**Computed basal-plane product of resistivity and mean free path, Drude plasma energy and mean nearest-neighbour distance for crystals of three elements**

I calculated the basal-plane product of resistivity and mean free path, Drude plasma energy and mean nearest-neighbour distance of 16 crystals of three elements with r2SCAN in the unnamed plane-wave code and list the results in the table below. Unlike the other columns, the mean atomic mass requires no calculation and is derived from the formula alone.

| crystal | basal-plane product of resistivity and mean free path (×10⁻¹⁶ Ω m²) | Drude plasma energy (eV) | mean atomic mass (u) | mean nearest-neighbour distance (Å) |
|---|---|---|---|---|
| TaNbMo (P3m1) | 6.045 | 7.19 | 123 | 2.765 |
| TiMoGe (I4/mmm) | 12.912 | 4.24 | 72 | 2.619 |
| InCuAu2 (P4/mmm) | 9.227 | 8.50 | 143 | 2.848 |
| CaPd2P2 (I4/mmm) | 16.454 | 5.09 | 63 | 2.479 |
| AlWC2 (P3m1) | 17.877 | 3.38 | 59 | 1.974 |
| In2Ni3Ag (P-6m2) | 15.164 | 4.14 | 86 | 2.584 |
| ScZrN2 (R-3m) | 10.328 | 6.52 | 41 | 2.270 |
| TiRuGe (P4/nmm) | 20.177 | 3.26 | 74 | 2.586 |
| TiWGe4 (P4/mmm) | 12.915 | 4.63 | 87 | 2.721 |
| Zn2CuPd (P4/mmm) | 8.044 | 8.15 | 75 | 2.561 |
| NiTeSe (P3m1) | 17.048 | 4.35 | 88 | 2.472 |
| NbCu2Pt (P4/mmm) | 5.819 | 5.77 | 104 | 2.659 |
| Hf2CN (P-3m1) | 22.292 | 4.60 | 96 | 2.288 |
| InCuAg2 (I4/mmm) | 8.667 | 8.70 | 99 | 2.852 |
| Zr2CN (P-3m1) | 22.852 | 4.38 | 52 | 2.321 |
| Hf2CN (R3m) | 17.192 | 4.25 | 96 | 2.133 |

Crystals with a higher Drude plasma energy tend to have a smaller basal-plane product of resistivity and mean free path. An exception is found for Hf2CN (P-3m1) and In2Ni3Ag: the Drude plasma energy of Hf2CN (P-3m1) is higher (4.60 eV against 4.14 eV), yet its basal-plane product of resistivity and mean free path is larger (22.292 ×10⁻¹⁶ Ω m² against 15.164 ×10⁻¹⁶ Ω m²). InCuAu2 and NbCu2Pt form a further counterexample. Here InCuAu2 has the higher Drude plasma energy, 8.50 eV compared with 5.77 eV for NbCu2Pt, whereas its basal-plane product of resistivity and mean free path, 9.227 ×10⁻¹⁶ Ω m², is larger than the 5.819 ×10⁻¹⁶ Ω m² found for NbCu2Pt. Among the crystals, 4 contain carbon. Their mean basal-plane product of resistivity and mean free path is 20.053 ×10⁻¹⁶ Ω m², compared with 11.900 ×10⁻¹⁶ Ω m² for the others. The basal-plane product of resistivity and mean free path ranges from 5.819 ×10⁻¹⁶ Ω m² for NbCu2Pt to 22.852 ×10⁻¹⁶ Ω m² for Zr2CN. Although the Drude plasma energy of TiWGe4 (4.63 eV) is close to that of Hf2CN (P-3m1) (4.60 eV), their basal-plane products of resistivity and mean free path differ markedly, at 12.915 ×10⁻¹⁶ Ω m² and 22.292 ×10⁻¹⁶ Ω m².